The band gaps given here for 12 crystals of space group R-3 are calculated values, obtained with LDA in VASP. Prior to these calculations, the structures were relaxed with r2SCAN. The mean atomic mass is not a result of the calculations but follows from the chemical formula.

```
crystal	band gap (eV)	mean atomic mass (u)
Na2TaNbO6	2.254	41.6
ZnGeO3	2.486	37.2
LiNbO3	3.923	29.6
CaGeO3	3.949	32.1
Al3GaO6	4.879	24.7
Ba2LaRuO6	0.000	61.1
CaPbO3	1.569	59.1
HfCdO3	2.907	67.8
CaSnO3	3.082	41.4
RbPF6	7.263	28.8
SrHfO3	4.477	62.8
AgBiO3	0.000	73.0
```

The band gap decreases at every step of the series CaGeO3 3.949 eV, CaSnO3 3.082 eV, CaPbO3 1.569 eV, in which a single element moves down its group. In most cases, the mean atomic mass is lower where the band gap is larger.

An exception is formed by SrHfO3 and ZnGeO3: SrHfO3 has the larger band gap (4.477 eV against 2.486 eV), yet its mean atomic mass is higher (62.8 u against 37.2 u). HfCdO3 and CaPbO3 constitute a further case that runs counter to the tendency. The band gap is larger for HfCdO3, at 2.907 eV versus 1.569 eV, whereas the mean atomic mass is higher for HfCdO3 (67.8 u) than for CaPbO3 (59.1 u).